### Mean nearest-neighbour distance and density of crystals of space group R-3m that contain nitrogen

The table below lists the mean nearest-neighbour distance and density of 18 crystals of space group R-3m that contain nitrogen. All values were calculated with r2SCAN in VASP.

\begin{tabular}{lrr}
\hline
crystal & mean nearest-neighbour distance (Å) & density (g/cm³) \\
\hline
HgCN2 & 1.5324 & 7.0 \\
RbN3 & 1.6387 & 2.3 \\
Si5GeN8 & 1.8135 & 4.5 \\
AlBN2 & 1.8638 & 4.0 \\
Al3In2N5 & 2.1139 & 6.3 \\
Ti5CN4 & 2.1208 & 5.3 \\
ZrTi4N5 & 2.1422 & 5.8 \\
RuMoN2 & 2.1479 & 9.5 \\
Nb3Ru2N5 & 2.1491 & 8.8 \\
TaMoCN & 2.1660 & 11.7 \\
Nb2CN & 2.2011 & 7.9 \\
Zr2Ti2C3N & 2.2263 & 5.9 \\
ZrNbN2 & 2.2445 & 7.8 \\
Hf5NO4 & 2.2680 & 13.7 \\
Mg2NCl & 2.2917 & 2.9 \\
Zr7C3N4 & 2.2976 & 6.9 \\
Sr2N & 2.6053 & 3.5 \\
Ba2NF & 2.7970 & 5.6 \\
\hline
\end{tabular}

The mean nearest-neighbour distance ranges from 1.5324 Å for HgCN2 to 2.7970 Å for Ba2NF. The mean nearest-neighbour distance does not follow the density in any evident way.